The table lists the density of states near the Fermi level and work function of 10 films that contain tantalum, calculated with PBEsol in VASP 6.6.1.

```
crystal          crystal structure                     film  DOS within 0.2 eV of the Fermi level (states/eV per atom)  work function (eV)
TiTaAl2(110)                  Pmmm                    4.6 Å                                                       1.26               4.657
Ta2CoRu(110)                P4/mmm                    8.5 Å                                                       0.94               4.508
TiTaSi2Ge2(100)                 C2                    4.3 Å                                                       0.49               4.410
TaAl(110)                        –  12 Å, Al at the surface                                                       0.55               4.230
TaGe4Sn3(100)                    –  11 Å, Ta at the surface                                                       0.49               4.187
TaAlSiC(11-20)                 R3m                    6.1 Å                                                       0.42               4.098
TaMo2(100)                    Fmmm                    6.3 Å                                                       1.35               4.000
Zr2TiTaSi4(100)                  –   7 Å, Ta at the surface                                                       0.64               3.947
ZrTaC2(11-20)                 R-3m                    9.6 Å                                                       0.38               3.666
YTaSi2(010)                 Pmc2_1                    5.3 Å                                                       0.88               3.470
```

Sorting by work function leaves the density of states near the Fermi level without any clear pattern. Of all entries, TaMo2(100) has the highest density of states near the Fermi level (1.35 states/eV per atom) and ZrTaC2(11-20) the lowest (0.38 states/eV per atom).